# Calculated Fermi velocity and density of states near the Fermi level for a set of crystals of space group C2/m

The table lists Fermi velocity and density of states near the Fermi level for 13 crystals of space group C2/m, calculated at the r2SCAN level with VASP 6.6.1. All crystal structures had been relaxed with PBEsol prior to these calculations. The mean atomic mass is not a calculated result but follows from the formula.

```
crystal,mean atomic mass (u),mean Fermi velocity (×10⁵ m/s),DOS within 0.2 eV of the Fermi level (states/eV per atom)
AlGaSbAs,73.3,11.573,0.3
Al3Cu,36.1,11.462,0.3
In3Cu,102.0,11.072,0.3
In3Au,135.4,10.063,0.4
Al3Ni,34.9,6.807,0.4
BaSb2,127.0,4.986,0.4
CoCu3,62.4,4.810,0.5
NiCu2Pt,95.2,4.793,0.5
CoCu,61.2,4.053,0.6
Ti2SiGe,49.1,3.687,0.5
CoRh,80.9,3.349,1.1
MnFe2Co,56.4,2.670,0.9
Mn2CoIr,90.3,2.596,1.1
```

Where the density of states near the Fermi level is higher, the Fermi velocity is usually lower. CoCu and Ti2SiGe run against this trend. The density of states near the Fermi level of CoCu is higher (0.6 states/eV per atom against 0.5 states/eV per atom), but its Fermi velocity is higher (4.053 ×10⁵ m/s against 3.687 ×10⁵ m/s). The 3 crystals that contain aluminium have a mean Fermi velocity of 9.947 ×10⁵ m/s, against 5.208 ×10⁵ m/s for the rest.